**Calculated work function, surface energy, mean nearest-neighbour distance and maximum atomic spin moment of films that contain nickel**

This table collects calculated work function, surface energy, mean nearest-neighbour distance and maximum atomic spin moment for 11 films that contain nickel. All values come from PBE calculations carried out in VASP 6.6.1.

```
crystal         crystal structure    film  work function (eV)  surface energy (J/m²)  mean nearest-neighbour distance (Å)  max. spin moment of an atom (μB)
CoNiB(110)                   Fmmm   5.4 Å               4.716                   2.50                                2.032                              1.18
Mn2NiAu(110)               P4/mmm   4.2 Å               4.353                   1.30                                2.514                              3.93
FeNi(101)                  P4/mmm  10.3 Å               4.853                   2.14                                2.483                              2.81
Ni3Pt(111)             Cu3Au type   8.4 Å               5.172                   1.74                                2.543                              0.77
Fe2CoNiB2(110)               Fmm2   3.6 Å               4.406                   2.33                                1.966                              2.61
FeNi3(100)                 I4/mmm   7.1 Å               4.666                   2.28                                2.447                              3.04
Fe4Ni3(110)                  C2/m   3.9 Å               4.641                   2.10                                2.328                              2.84
NiIr2(0001)             CdI2 type  19.2 Å               5.516                   1.97                                2.584                              0.38
CoNiPt2(110)                 Pmmm   8.7 Å               5.246                   1.67                                2.589                              2.00
MnNiTe2(10-10)              P-3m1  10.5 Å               4.691                   0.38                                2.655                              3.80
MnNi(110)                  P4/mmm   8.2 Å               4.533                   1.75                                2.476                              3.75
```

The maximum atomic spin moment and the work function broadly move in opposite directions: where the former is larger, the latter is usually smaller. One exception is MnNiTe2(10-10): its maximum atomic spin moment of 3.80 μB is larger than the 2.61 μB of Fe2CoNiB2(110), but its work function, 4.691 eV, is larger than that of Fe2CoNiB2(110), 4.406 eV. The work function is largest for NiIr2(0001) and smallest for Mn2NiAu(110), the two values being 5.516 eV and 4.353 eV. The 3 crystals that contain manganese have a mean work function of 4.526 eV, against 4.902 eV for the others.